For 12 crystals of four elements, the formation energy and density are given in the following table. The values were obtained from calculations with r2SCAN in the unnamed code. No calculation is needed for the mean atomic mass, since it follows from the formula of each crystal.

| crystal | structure | formation energy (eV/atom) | mean atomic mass (u) | density (g/cm³) |
|---|---|---|---|---|
| NiCuAgSn | R3m | 0.097 | 87 | 9.544 |
| GeSb2Te2S2 | I-4m2 | 0.016 | 91 | 5.352 |
| GaIn2BP4 | Pm | -0.159 | 54 | 4.386 |
| ZnPb2Te2Se | I4/mmm | -0.401 | 136 | 7.204 |
| SnPbSeS | P4/mmm | -0.522 | 109 | 6.688 |
| Zr3TiPt4Si4 | Pm | -1.190 | 101 | 10.522 |
| Hf6TaC4N3 | R3m | -1.359 | 96 | 13.296 |
| Cs2WBr3Cl3 | R3m | -1.480 | 88 | 4.474 |
| Sr2YInTe5 | Cmc2_1 | -1.494 | 113 | 5.397 |
| YBiTeO2 | I4mm | -2.109 | 91 | 7.712 |
| Ca2TiSnO6 | Fm-3m | -2.854 | 34 | 4.668 |
| SrTi2PbO6 | Imm2 | -2.995 | 49 | 6.593 |

Of all crystals in the table, NiCuAgSn has the highest formation energy, 0.097 eV/atom, while SrTi2PbO6 has the lowest formation energy, -2.995 eV/atom. In this table, formation energy and mean atomic mass are not related in any clear way. If only the 3 crystals that contain oxygen are considered, a mean formation energy of -2.653 eV/atom is obtained, compared with -0.721 eV/atom for the remaining crystals.